Results for films with (11-20) faces: ionisation energy, mean nearest-neighbour distance and surface energy

This table lists the ionisation energy, mean nearest-neighbour distance and surface energy of 19 films with (11-20) faces. All values were calculated with r2SCAN in the unnamed code.

```
crystal,crystal structure,film,ionisation energy (eV),mean nearest-neighbour distance (Å),surface energy (J/m²)
ScZnAlO4(11-20),R3m,4.8 Å,5.93,1.866,1.5
Y2ScAlO6(11-20),P-6m2,7.1 Å,5.30,1.964,1.2
ScInCdO4(11-20),R3m,8.7 Å,5.64,2.082,1.1
InBiO3(11-20),R3c,8.8 Å,6.17,2.113,1.1
AlP(11-20),wurtzite,5.8 Å,6.00,2.327,1.0
BaSrO2(11-20),R-3m,7.6 Å,3.01,2.404,0.9
NaNbO3(11-20),R3c,5.5 Å,6.07,1.968,0.8
Ga2InAs2P(11-20),P3m1,6.2 Å,5.33,2.432,0.7
In3AsP2(11-20),P3m1,8.3 Å,5.35,2.547,0.6
Zn4SeS3(11-20),P3m1,5.7 Å,6.37,2.289,0.5
AlGaBAs3(11-20),P3m1,3.8 Å,5.74,2.188,0.5
ScInS2(11-20),P6_3/mmc,3.7 Å,5.75,2.573,0.5
ZnInAsSe(11-20),R3m,12.5 Å,5.46,2.479,0.5
Be4CdSe2S3(11-20),R3m,5.4 Å,6.38,2.115,0.4
K2PtC2(11-20),P-3m1,7.8 Å,2.63,2.031,0.4
GaInSbAs(11-20),R3m,8.6 Å,4.95,2.569,0.4
ZnCdSe2(11-20),R3m,10.3 Å,5.94,2.472,0.3
KBiS2(11-20),R-3m,8.2 Å,4.55,2.716,0.3
Cd2Hg2Te3Se(11-20),R3m,11.6 Å,5.36,2.733,0.2
```

ScZnAlO4(11-20) has the highest surface energy in the table, at 1.5 J/m². Cd2Hg2Te3Se(11-20) has the lowest surface energy, at 0.2 J/m². The mean nearest-neighbour distance and the surface energy mostly move in opposite directions here. Where the mean nearest-neighbour distance is larger, the surface energy is usually lower.

BaSrO2(11-20) and K2PtC2(11-20) break the pattern. BaSrO2(11-20) has the larger mean nearest-neighbour distance, at 2.404 Å against 2.031 Å. Its surface energy, 0.9 J/m², is higher than the 0.4 J/m² of K2PtC2(11-20). Also look at In3AsP2(11-20) and Be4CdSe2S3(11-20). With 2.547 Å, In3AsP2(11-20) has a larger mean nearest-neighbour distance than Be4CdSe2S3(11-20), which has 2.115 Å. The surface energy does not follow. It is 0.6 J/m² for In3AsP2(11-20) and 0.4 J/m² for Be4CdSe2S3(11-20). So the surface energy of In3AsP2(11-20) is higher. The mean surface energy is 1.1 J/m² for the 6 crystals that contain oxygen. It is 0.5 J/m² for all the others.